## Computed mean nearest-neighbour distance and minimum direct gap of selected crystals of space group R-3m

Listed are 8 crystals of space group R-3m together with their mean nearest-neighbour distance and minimum direct gap. The values were calculated in SIESTA with PW91.

| crystal | mean nearest-neighbour distance (Å) | minimum direct gap (eV) |
|---|---|---|
| NaTlO2 | 2.392 | 0.669 |
| ScAuO2 | 2.091 | 2.160 |
| LiRhO2 | 2.112 | 1.358 |
| Pb4SeS3 | 3.028 | 0.551 |
| ScInN2 | 2.291 | 2.175 |
| Pb2SeS | 3.051 | 0.574 |
| MgSnO2 | 2.293 | 1.192 |
| AuAsO2 | 2.110 | 1.578 |

For most pairs of crystals in the table, the one with the larger mean nearest-neighbour distance has the smaller minimum direct gap. ScInN2 and AuAsO2 illustrate that the relation is not strict: ScInN2 has the larger mean nearest-neighbour distance of the two (2.291 Å against 2.110 Å), yet the larger minimum direct gap (2.175 eV against 1.578 eV). With 3.051 Å, Pb2SeS shows the largest mean nearest-neighbour distance of the set, while ScAuO2, with 2.091 Å, shows the smallest.